**Calculated band gaps of crystals that contain indium**

This table holds calculated band gaps for 8 crystals that contain indium. The calculations were done in Quantum ESPRESSO at the PBE+D2 level. All structures come from a preceding relaxation carried out with PBE. Unlike the other columns, the mean atomic mass is taken from the formula, not from the calculations. Measured band gaps are usually larger than those calculated with PBE+D2.

| crystal | mean atomic mass (u) | band gap (eV) |
|---|---|---|
| AlGaIn2S6 (R3) | 51.9 | 0.7 |
| YAl2Ga4InN8 (Cm) | 40.5 | 1.6 |
| AlGaIn2O6 (R3) | 42.2 | 1.9 |
| InCuSe2 (R3m) | 84.1 | 0.0 |
| MnAlInNi (P4mm) | 63.9 | 0.0 |
| Al2GaInN4 (P-42m) | 36.8 | 1.8 |
| AlGaIn2Se6 (R3) | 80.0 | 0.0 |
| AlIn2BN4 (Cm) | 40.4 | 0.8 |

There is a tendency for the mean atomic mass to be lower when the band gap is larger. Compare AlGaIn2O6 with AlIn2BN4. The band gap of AlGaIn2O6 is larger (1.9 eV against 0.8 eV), while its mean atomic mass is higher (42.2 u against 40.4 u), contrary to the tendency. If we separate the 5 crystals that contain gallium from the rest, their mean band gap is 1.2 eV, against 0.3 eV for the rest. Going down a group in the series AlGaIn2O6 1.9 eV, AlGaIn2S6 0.7 eV, AlGaIn2Se6 0.0 eV, the band gap decreases at every step.